The table below holds calculated values of distance to the site's neighbours, change in volume per atom and density of states near the Fermi level for 7 point defects in crystals that contain titanium. All of them come from AM05 runs in VASP.

| crystal | crystal structure | defect | mean distance to neighbours (Å) | change in volume (%) | DOS within 0.4 eV of the Fermi level (states/eV per atom) |
|---|---|---|---|---|---|
| TiTa2Si2 | P4/mbm | Sb-doped, cell of 30 atoms | 2.7050 | 2.23 | 0.44 |
| Ti10Ga6C | P-31m | 10% Ta | 2.6755 | 0.59 | 0.86 |
| TiCr2 | cubic Laves | Mn-doped, cell of 24 atoms | 2.3796 | -0.35 | 0.67 |
| TiNbPb2O6 | Pmm2 | 16.7% N | 2.2914 | 6.68 | 0.00 |
| TiN | rock salt | 12.5% Pd | 2.2354 | 2.98 | 0.58 |
| TiCr3Al2C2 | P3m1 | 16.7% Nb | 2.1627 | 4.29 | 0.68 |
| Ti2N | I4_1/amd | 25% V | 1.9862 | -3.81 | 0.56 |

The change in volume per atom and the distance to the site's neighbours show no clear relation in this table. Of all entries, Sb-doped TiTa2Si2 reaches the largest distance to the site's neighbours (2.7050 Å), while Ti2N with 25% V stays at the smallest (1.9862 Å).